Below are calculated volume per atom, elastic constant C33 and Debye temperature for 8 crystals that contain titanium. The calculations used PBEsol and ran in Quantum ESPRESSO 7.5.

```
crystal,structure,volume per atom (Å³),C33 (GPa),elastic Debye temperature (K)
TiPbS3,P4mm,22.901,22,190.7
Zr3TiH8,I4/mmm,8.455,158,388.7
TiAl2Co,P4/mmm,13.453,195,595.4
Ba2ZrTiO6,P4mm,13.750,220,538.5
TiS,NiAs type,14.262,330,644.9
ZrHfTi2N4,P4mm,10.580,572,684.7
Ti2VCN2,I4/mmm,9.137,582,946.2
TiNbCN,P4/mmm,10.186,692,847.5
```

There is a clear trend. A higher elastic constant C33 tends to come with a higher Debye temperature. A few crystals may break it. The tendency does not hold for Ba2ZrTiO6 and TiAl2Co. With 220 GPa against 195 GPa, Ba2ZrTiO6 has the higher elastic constant C33, but with 538.5 K against 595.4 K, its Debye temperature is lower.